We calculated distance to the site's neighbours, change in volume per atom and maximum gap near the Fermi level for 17 point defects in crystals that contain gallium. The runs used PBEsol in the unnamed plane-wave code. Results are in the table.

```
crystal      crystal structure                                                               defect  mean distance to neighbours (Å)  change in volume (%)  max. gap near the Fermi level (eV)
ZnGa2S4                    I-4                                            N-doped, cell of 35 atoms                            1.927                 -1.81                                1.95
YGaO3                   P6_3cm                                           Ge-doped, cell of 30 atoms                            1.938                  0.92                                2.67
GaAgO2                    R-3m                                           Au-doped, cell of 28 atoms                            2.031                  0.08                                0.60
LaGaO3                    R-3c                                                              4.17% P                            2.225                  3.67                                1.73
GaInO3                      Cm                                           Hg-doped, cell of 30 atoms                            2.271                  0.87                                0.52
Al2GaInN4                   Cm                                            S-doped, cell of 32 atoms                            2.293                  4.48                                1.44
GaAs                  wurtzite                                           Cu-doped, cell of 36 atoms                            2.345                 -0.95                                0.33
Al2Ga2SnO8                C2/m                                                             4.17% Cl                            2.426                  4.63                                2.48
GaIn2P3                   P3m1                                                             4.17% Si                            2.459                  0.21                                0.57
GaAlP2                    P3m1                                                             5.56% Se                            2.522                  1.03                                1.52
Al4Ga4As5P3                 Pm                                           Cd-doped, cell of 32 atoms                            2.533                  1.11                                0.97
Y2ScGaN4                   R3m                                           Ba-doped, cell of 32 atoms                            2.556                  3.07                                0.55
GaCuTe2                  I-42d                                           Zn-doped, cell of 40 atoms                            2.633                  1.59                                0.27
GaIn3P4                   Amm2                                                             6.25% Se                            2.672                  1.76                                0.41
Al2Ga4SbAs5                 Pm                                           Te-doped, cell of 48 atoms                            2.693                  0.82                                0.27
Al2Ga2As3P               P-4m2  Pb-doped, +0.5% biaxial strain in the (001) plane, cell of 32 atoms                            2.725                  1.70                                0.52
Al3Ga4Sb7                   Cm                                           Te-doped, cell of 42 atoms                            2.756                  1.11                                0.46
```

Al2Ga2SnO8 with 4.17% Cl (2.426 Å) and GaIn2P3 with 4.17% Si (2.459 Å) are close in distance to the site's neighbours. Their maximum gap near the Fermi level values, 2.48 eV and 0.57 eV, are well apart. In most cases, a larger distance to the site's neighbours goes with a smaller maximum gap near the Fermi level. Al2Ga2SnO8 with 4.17% Cl and Au-doped GaAgO2 do not fit. With 2.426 Å against 2.031 Å, Al2Ga2SnO8 with 4.17% Cl has the larger distance to the site's neighbours. Its maximum gap near the Fermi level, 2.48 eV, is nonetheless larger than that of Au-doped GaAgO2, 0.60 eV. Grouped by whether they contain oxygen: mean maximum gap near the Fermi level is 1.60 eV for the 5 that do and 0.77 eV for those that do not.